**Lattice parameter a and elastic constant C13 for a set of crystals of space group I-42m**

For 11 crystals of space group I-42m, the lattice parameter a and elastic constant C13 were calculated in GPAW at the r2SCAN level and are listed below.

| crystal | a (Å) | C13 (GPa) |
|---|---|---|
| NaAlCd2Te4 | 6.7595 | 30.09 |
| LiAlCd2Te4 | 6.4764 | 29.87 |
| AlCd2AuTe4 | 6.3928 | 40.64 |
| InCd2AgSe4 | 6.1446 | 46.45 |
| Cu2HgI4 | 6.1160 | 15.00 |
| GaAgHg2Se4 | 6.1032 | 47.88 |
| In2CdSnP4 | 5.9127 | 53.33 |
| Cu2HgBr4 | 5.6707 | 15.64 |
| Na2CdSiS4 | 5.5136 | 30.44 |
| GaInAg2S4 | 5.5031 | 56.29 |
| Cu2HgCl4 | 5.2991 | 16.68 |

Of all entries, GaInAg2S4 has the highest elastic constant C13 at 56.29 GPa, while Cu2HgI4 has the lowest at 15.00 GPa. In this set, knowing the lattice parameter a of a crystal says little about its elastic constant C13. The 3 crystals that contain copper have a mean elastic constant C13 of 15.77 GPa. The others average 41.87 GPa. Elastic constant C13 decreases at every step of the series Cu2HgCl4 16.68 GPa, Cu2HgBr4 15.64 GPa, Cu2HgI4 15.00 GPa, where a single element moves down its group. With a lattice parameter a of 5.5136 Å for Na2CdSiS4 and 5.5031 Å for GaInAg2S4, the two are close in lattice parameter a. Their elastic constants C13, 30.44 GPa and 56.29 GPa, are not.